## Crystals with the Heusler structure that contain germanium: elastic constant C44, mean nearest-neighbour distance and elastic constant C12

We take 9 crystals with the Heusler structure that contain germanium and compare their elastic constant C44, mean nearest-neighbour distance and elastic constant C12, calculated with r2SCAN using the unnamed plane-wave code.

| crystal | C44 (GPa) | mean nearest-neighbour distance (Å) | C12 (GPa) |
|---|---|---|---|
| VRuGe2 | 2.41 | 2.643 | 129.56 |
| RuWGe2 | 17.84 | 2.655 | 169.34 |
| Ac2ZnGe | 26.17 | 3.376 | 37.81 |
| IrWGe2 | 36.98 | 2.665 | 150.64 |
| PtWGe2 | 49.49 | 2.695 | 123.18 |
| LiPd2Ge | 71.63 | 2.610 | 129.77 |
| ZnNi2Ge | 84.83 | 2.484 | 167.32 |
| MnNi2Ge | 90.26 | 2.497 | 169.39 |
| FeCo2Ge | 136.03 | 2.469 | 166.43 |

As the mean nearest-neighbour distance goes up, the elastic constant C44 mostly goes down. Take PtWGe2 and VRuGe2: the mean nearest-neighbour distance is larger for PtWGe2 (2.695 Å against 2.643 Å), but the elastic constant C44 is higher (49.49 GPa against 2.41 GPa). VRuGe2 and LiPd2Ge have nearly the same mean nearest-neighbour distance, 2.643 Å and 2.610 Å, but clearly different elastic constants C44, 2.41 GPa and 71.63 GPa.